Below, 10 sheets that contain chromium with their mean nearest-neighbour distance and net spin moment per atom, each value calculated at the LDA level in SIESTA.

```
crystal                          form  mean nearest-neighbour distance (Å)  net moment per atom (μB)
CrCoTeSe                 single layer                                2.381                      0.36
CrBrO                    single layer                                2.102                      1.00
Cr2TeSe2      turned 180°, Te over Se                                2.539                      1.20
Cr4S3Br4O                single layer                                2.257                      1.00
CrPI        parallel, P over a hollow                                2.465                      0.66
Cr2SiGeTe6                   2 layers                                2.552                      0.60
CrSBr                    single layer                                2.381                      1.00
Cr2SBr2O                 single layer                                2.242                      1.00
CrRe2MoO12               single layer                                1.756                      0.00
Cr4SBr4O3                single layer                                2.150                      1.00
```

The largest mean nearest-neighbour distance in the table belongs to Cr2SiGeTe6 (2.552 Å), the smallest to CrRe2MoO12 (1.756 Å). Knowing the net spin moment per atom of a crystal here tells you little about its mean nearest-neighbour distance.